The table below lists the defect formation energy, maximum shift of a host atom and outward shift of the neighbours of 8 copper vacancies, all calculated with PET-MAD-S 1.6 in UPET.

| crystal | crystal structure | defect | defect formation energy (eV) | max. shift of a host atom (Å) | mean outward shift of neighbours (Å) |
|---|---|---|---|---|---|
| Al7Cu | Pmmm | Cu vacancy, cell of 31 atoms | 0.723 | 0.045 | 0.0 |
| CuIr | WC type | Cu vacancy, cell of 35 atoms | 1.480 | 0.028 | 0.0 |
| Cu2GeSe3 | Cc | Cu vacancy (site 1 of 2), cell of 35 atoms | 0.240 | 0.132 | -0.1 |
| CuPt | P4/mmm | Cu vacancy (next to 12 Cu), cell of 23 atoms | 1.001 | 0.072 | 0.0 |
| Al3Cu | C2/m | Cu vacancy, cell of 47 atoms | 1.031 | 0.062 | 0.0 |
| Be4CdCu | F-43m | Cu vacancy, cell of 23 atoms | 1.024 | 0.121 | 0.0 |
| LuCu5 | F-43m | Cu vacancy (16-fold site), cell of 23 atoms | 1.227 | 0.029 | 0.0 |
| Cu | fcc | Cu vacancy, cell of 26 atoms | 1.198 | 0.026 | 0.0 |

Of the crystals in the table, the Cu vacancy in CuIr had the highest defect formation energy (1.480 eV) and the Cu vacancy in Cu2GeSe3 the lowest defect formation energy (0.240 eV). The table showed a tendency for the maximum shift of a host atom to be smaller in crystals whose defect formation energy was higher. Against this tendency, the maximum shift of a host atom of the Cu vacancy in Be4CdCu (0.121 Å) was larger than that of the Cu vacancy in Al7Cu (0.045 Å), even though the Cu vacancy in Be4CdCu had the higher defect formation energy (1.024 eV against 0.723 eV).

Neutral defects only. Energies are for atoms exchanged with the pure elements.